Below you'll find change in volume per atom, maximum atomic spin moment, substitution energy and distance to the site's neighbours of 7 erbium-doped crystals, as calculated with PBEsol in the unnamed code.

```
crystal  crystal structure                      defect  change in volume (%)  max. spin moment of an atom (μB)  substitution energy (eV)  mean distance to neighbours (Å)
IrO2              P4_2/mnm  Er-doped, cell of 24 atoms                  3.89                              2.84                      −5.2                           2.1244
YB6                  Pm-3m  Er-doped, cell of 28 atoms                  0.24                              2.29                      −0.3                           2.9959
CaF2              fluorite  Er-doped, cell of 24 atoms                  1.06                              2.11                       0.9                           2.3763
WSi2                I4/mmm  Er-doped, cell of 27 atoms                  2.96                              2.65                       1.9                           2.6931
BaTiO3                Amm2  Er-doped, cell of 40 atoms                  2.97                              3.12                       1.9                           2.1283
SiO2                P3_221  Er-doped, cell of 27 atoms                  8.32                              3.08                       2.0                           2.0432
HfO2              P4_2/nmc  Er-doped, cell of 24 atoms                  0.80                              3.06                       2.3                           2.2193
```

Er-doped SiO2 has the largest change in volume per atom here (8.32 %), and Er-doped YB6 the smallest (0.24 %). Crystals with a larger distance to the site's neighbours mostly have a smaller change in volume per atom, though not in every case. Not every crystal follows the trend. For Er-doped WSi2 the distance to the site's neighbours is 2.6931 Å, larger than the 2.2193 Å of Er-doped HfO2, and still its change in volume per atom (2.96 %) is larger than that of Er-doped HfO2 (0.80 %). Mean change in volume per atom: 4.00 % for the 4 crystals that contain oxygen, 1.42 % for all the others. The defects are neutral, and their energies are for atoms exchanged with the pure elements.